This table holds the minimum direct gaps that I calculated for 13 crystals of three elements. The calculations were done with PBEsol in Elk. Before these calculations, I had relaxed the crystal structures with PBE. Unlike the other values, the mean atomic mass follows from the formula alone.

| crystal | minimum direct gap (eV) | mean atomic mass (u) |
|---|---|---|
| GaAlSb2 (P-4m2) | 0.32 | 85.06 |
| Sc3AlN4 (Pm-3m) | 0.35 | 27.23 |
| ZnCd3Te4 (P-43m) | 0.59 | 114.13 |
| Ag3SI (R32) | 0.76 | 96.51 |
| VCoSi (half-Heusler) | 1.03 | 45.99 |
| TiSiC2 (P6_3mc) | 1.17 | 24.99 |
| Zn2SeS (P3m1) | 1.27 | 60.45 |
| MgCdS2 (R3m) | 1.71 | 50.21 |
| TiPtSi (half-Heusler) | 1.73 | 90.34 |
| Ca2HN (P-3m1) | 1.80 | 23.79 |
| ZrPtSi (half-Heusler) | 1.85 | 104.80 |
| HfPtSi (half-Heusler) | 2.10 | 133.89 |
| Ca2NCl (P-3m1) | 2.22 | 32.40 |

The largest value of minimum direct gap in this set, 2.22 eV, is that of Ca2NCl. The smallest, 0.32 eV, is that of GaAlSb2. The mean atomic mass and the minimum direct gap do not appear to be related in any clear way here.